### Table of maximum atomic spin moment and gap between filled and empty levels for point defects in crystals that contain iodine

Each row gives one of 8 point defects in crystals that contain iodine, with the maximum atomic spin moment and gap between filled and empty levels calculated with HSE06 in VASP. Before these calculations, the structures had been relaxed with PBE+D3(BJ).

```
crystal,crystal structure,defect,max. spin moment of an atom (μB),gap between filled and empty levels (eV)
CdI2,P6_3mc,"Se-doped, cell of 24 atoms",0.3,0.00
Sb4S4I3Br,Pm,"As-doped, cell of 24 atoms",0.2,0.26
SbSeI,Pnma,12.5% Te,0.4,0.55
SbI3,P-31m,"I vacancy, cell of 23 atoms",0.1,0.62
BeI2,Ibam,10% B,0.3,1.07
BiI,C2/m,"Sn-doped, cell of 24 atoms",0.3,0.13
HfAsI,P3m1,"As vacancy, −1% biaxial strain in the (0001) plane, cell of 26 atoms",0.1,0.23
SbSI,Pnma,"Te-doped, cell of 24 atoms",0.5,0.64
```

Sorting the table by gap between filled and empty levels leaves the maximum atomic spin moment without a clear pattern. The largest gap between filled and empty levels is found for BeI2 with 10% B and the smallest for Se-doped CdI2, with 1.07 eV and 0.00 eV.